**Calculated longitudinal speed of sound and formation energy of crystals of space group P3m1**

The table lists 15 crystals of space group P3m1 with their longitudinal speed of sound and formation energy, all calculated with MACE-MPA-0 in MACE.

| crystal | longitudinal speed of sound (km/s) | formation energy (eV/atom) |
|---|---|---|
| TiCrAlC | 8.2 | -0.4661 |
| Mg3ZnO4 | 7.4 | -2.4570 |
| TaNb2CN2 | 7.1 | -0.7648 |
| Al3CoCu | 7.1 | -0.3990 |
| AlGa2PN2 | 6.4 | -0.5377 |
| Co5Ru3 | 6.1 | 0.1229 |
| Co2NiRh | 6.0 | 0.0581 |
| Co3Ag2Ru | 4.9 | 0.2686 |
| Co3CuAg2 | 4.6 | 0.2746 |
| NiPtSi | 4.5 | -0.5171 |
| Zn5HgTeS5 | 4.1 | -0.6256 |
| ZnHgS2 | 3.8 | -0.4389 |
| Mg8Hg4Te7Se4S | 3.4 | -0.7291 |
| MgHg3S4 | 3.4 | -0.4511 |
| Hg4Te2SeS | 2.8 | -0.1601 |

Of the crystals in the table, Co3CuAg2 has the highest formation energy, 0.2746 eV/atom, and Mg3ZnO4 the lowest, -2.4570 eV/atom. There is no clear connection here between the longitudinal speed of sound and the formation energy. The 3 crystals that contain magnesium have a mean formation energy of -1.2124 eV/atom, the others one of -0.2654 eV/atom.